### Computed volume per atom, density of states near the Fermi level, Fermi velocity and density across crystals with the Heusler structure

For 6 crystals with the Heusler structure, the volume per atom, density of states near the Fermi level, Fermi velocity and density were calculated with mBEEF using VASP, and the results are collected in the following table.

| crystal | volume per atom (Å³) | DOS within 0.2 eV of the Fermi level (states/eV per atom) | mean Fermi velocity (×10⁵ m/s) | density (g/cm³) |
|---|---|---|---|---|
| TaNbW2 | 16.244 | 0.6 | 7.7 | 16.39 |
| LiCo2Ge | 10.417 | 0.3 | 6.0 | 7.87 |
| TiTaW2 | 15.854 | 1.1 | 5.5 | 15.62 |
| MnCo2Ge | 11.289 | 0.3 | 5.2 | 9.03 |
| TiCo2Ge | 12.112 | 0.2 | 4.5 | 8.17 |
| CrCo2Ge | 11.355 | 0.4 | 3.0 | 8.87 |

The volume per atom spans from 10.417 Å³ for LiCo2Ge up to 16.244 Å³ for TaNbW2. In most cases, a crystal with a higher density also has a larger volume per atom. Compared with TiCo2Ge, MnCo2Ge has the higher density (9.03 g/cm³ against 8.17 g/cm³). Even so, its volume per atom is smaller: 11.289 Å³ against 12.112 Å³. Dividing the mean atomic mass by the volume per atom gives the density. When these are expressed in u and Å³, the result times 1.6605 is the density in g/cm³.